Given below: ionisation energy, surface energy and minimum direct gap of 7 films that contain caesium. All values were calculated with PBEsol, using the unnamed plane-wave code.

```
crystal,crystal structure,film,ionisation energy (eV),surface energy (J/m²),minimum direct gap (eV)
Cs4CdAsP(11-20),R3m,9.3 Å,2.54,0.23,0.5
Cs2NbCuSe4(100),Fddd,5.7 Å,3.89,0.81,0.2
CsCd4P3(11-20),R-3m,8.7 Å,4.07,0.44,0.4
Cs3RbI2Br2(10-10),R-3m,6.0 Å,4.84,0.17,3.2
Cs5RbCl6(10-10),P-3m1,4.2 Å,4.94,0.21,3.7
Cs3Rb3IBr2Cl3(010),Cmm2,8.7 Å,5.14,0.17,4.0
Cs2TiBr3Cl3(11-20),R3m,7.4 Å,6.49,0.09,1.9
```

The ionisation energy is highest for Cs2TiBr3Cl3(11-20) (6.49 eV) and lowest for Cs4CdAsP(11-20) (2.54 eV). The surface energy tends to be lower where the ionisation energy is higher. Counterexample: Cs2NbCuSe4(100) and Cs4CdAsP(11-20). Ionisation energy: 3.89 eV and 2.54 eV. Surface energy: 0.81 J/m² and 0.23 J/m². So Cs2NbCuSe4(100) has the higher ionisation energy and yet the higher surface energy. Of the crystals, 3 contain chlorine. Their mean ionisation energy is 5.52 eV, against 3.83 eV for the others.